### Computed values of density of states near the Fermi level and distance to the site's neighbours for point defects in crystals that contain titanium

The table below lists the density of states near the Fermi level and distance to the site's neighbours of 10 point defects in crystals that contain titanium, all calculated with PBE+D3(BJ) in GPAW 26.7.0.

\begin{tabular}{lrrrr}
\hline
crystal & crystal structure & defect & DOS within 0.4 eV of the Fermi level (states/eV per atom) & mean distance to neighbours (Å) \\
\hline
TiS2 & CdI2 type & 16.7\% Sc, +3\% biaxial strain in the (0001) plane & 0.2 & 2.5216 \\
ZrTiSe2S2 & P-3m1 & 12.5\% P & 0.2 & 2.4351 \\
TiPt2Se6 & P-3m1 & As-doped, cell of 36 atoms & 0.3 & 2.4940 \\
TiSnSe4 & P2/m & P-doped, cell of 24 atoms & 0.3 & 2.5216 \\
TiSe2 & CdI2 type & In-doped, cell of 27 atoms & 0.3 & 2.7019 \\
TiPtSe4 & P-3m1 & 25\% As & 0.4 & 2.6014 \\
HfTiSe2S2 & Pm & Bi-doped, cell of 24 atoms & 0.4 & 3.0164 \\
ZrTiSe4 & P2/m & 25\% Bi, −1.5\% biaxial strain in the (100) plane & 0.5 & 2.9943 \\
TiPd4Te6Se4 & P3m1 & 16.7\% I & 0.6 & 2.8562 \\
TiMoS4 & P-6m2 & In-doped, cell of 24 atoms & 0.6 & 2.5644 \\
\hline
\end{tabular}

The distance to the site's neighbours is largest for Bi-doped HfTiSe2S2 (3.0164 Å) and smallest for ZrTiSe2S2 with 12.5% P (2.4351 Å). As a rule, though not without exceptions, the crystals whose density of states near the Fermi level is higher also have a larger distance to the site's neighbours. Look at In-doped TiMoS4 and Bi-doped HfTiSe2S2 to see that the rule is not strict: In-doped TiMoS4 has a higher density of states near the Fermi level (0.6 states/eV per atom against 0.4 states/eV per atom), but a smaller distance to the site's neighbours (2.5644 Å against 3.0164 Å).